**Calculated band gap, volume per atom, density and formation energy of crystals that contain lithium**

The following entries cover 8 crystals that contain lithium. Their band gap, volume per atom, density and formation energy are calculated values, obtained with PBE in Quantum ESPRESSO. As a rule, PBE gives band gaps smaller than the measured values.

| crystal | band gap (eV) | volume per atom (Å³) | density (g/cm³) | formation energy (eV/atom) |
|---|---|---|---|---|
| Li6HgCl8 (Fm-3m) | 2.44 | 19.323 | 3.0 | -1.5789 |
| LiIn2Pt (Heusler) | 0.00 | 18.078 | 9.9 | -0.4968 |
| Li3Ag (P6_3/mmc) | 0.00 | 17.049 | 3.1 | -0.1562 |
| LiBS2 (R3m) | 1.06 | 15.314 | 2.2 | -0.5365 |
| Li2YB2C (I4/mmm) | 0.00 | 12.843 | 2.9 | -0.2042 |
| Li6CS (P-6m2) | 0.00 | 12.268 | 1.5 | -0.2960 |
| LiTi2SbO6 (R3) | 2.32 | 11.815 | 4.5 | -2.4118 |
| Li6CdO4 (P4_2/nmc) | 2.75 | 10.099 | 3.3 | -1.6879 |

Of the crystals listed, Li3Ag has the highest formation energy, at -0.1562 eV/atom, and LiTi2SbO6 the lowest, at -2.4118 eV/atom. On the whole, the band gap is smaller where the formation energy is higher. One exception is Li6HgCl8: its formation energy of -1.5789 eV/atom is higher than the -2.4118 eV/atom of LiTi2SbO6, but its band gap, 2.44 eV, is larger than that of LiTi2SbO6, 2.32 eV.